Results for sheets that contain chlorine: ionisation energy, band gap and electron affinity

The table lists ionisation energy, band gap and electron affinity for 10 sheets that contain chlorine, calculated with r2SCAN+D3(BJ) in VASP 6.6.1.

```
crystal            form  ionisation energy (eV)  band gap (eV)  electron affinity (eV)
ScCl3      single layer                   8.545            4.4                     4.2
AlClO          2 layers                   8.223            6.9                     1.3
AlCl3          2 layers                   8.193            6.1                     2.1
BeCl2      single layer                   7.995            6.6                     1.4
Mg3ICl5        2 layers                   7.508            5.7                     1.8
CuCl2          4 layers                   7.094            0.7                     6.4
GaTeCl         3 layers                   6.813            2.6                     4.2
InSb2S4Cl      2 layers                   6.109            1.9                     4.3
VClO       single layer                   5.747            0.2                     5.5
TiCl3      single layer                   5.674            0.6                     5.1
```

The electron affinity and the band gap tend to move in opposite directions: a larger electron affinity usually comes with a smaller band gap. The tendency does not hold for AlCl3 and Mg3ICl5. The electron affinity of AlCl3 is larger, at 2.1 eV against 1.8 eV, but its band gap is larger: 6.1 eV against 5.7 eV.